VASP calculations at the LDA level supplied the density and volume per atom of the 13 crystals that contain cadmium collected here. The mean atomic mass column is read off the formula, not computed in the runs.

```
crystal,structure,density (g/cm³),volume per atom (Å³),mean atomic mass (u)
SrCd,CsCl type,5.61,29.6,100
CsCdCl3,P4/mmm,4.33,27.0,70
KCd3,Fm-3m,6.45,24.2,94
Zn3CdSe4,P-43m,5.63,23.0,78
CdCu2GeSe4,I-42m,5.92,22.0,79
CdSiP2,I-42d,4.11,20.5,51
ZrCd,P4/nmm,8.26,20.5,102
Zn3CdS4,P-43m,4.56,19.9,55
MgCd5,P-62m,8.16,19.9,98
CdS,rock salt,6.34,18.9,72
Cd3Pd,I4/mmm,10.63,17.3,111
Cd3Re,Cu3Au type,12.57,17.3,131
CdRe,P4/mmm,15.19,16.3,149
```

Where the volume per atom is larger, the density is usually lower. One pair that goes against it is KCd3 and Zn3CdS4. Although KCd3 has the larger volume per atom, 24.2 Å³ compared with 19.9 Å³, its density of 6.45 g/cm³ is higher than the 4.56 g/cm³ of Zn3CdS4. Although KCd3 has the larger volume per atom, it is denser than Zn3CdS4. Its mean atomic mass of 94 u, against 55 u for Zn3CdS4, accounts for this fully, since density is mean atomic mass over volume per atom. CdRe has the smallest volume per atom in the set, 16.3 Å³, while that of SrCd is the largest, at 29.6 Å³.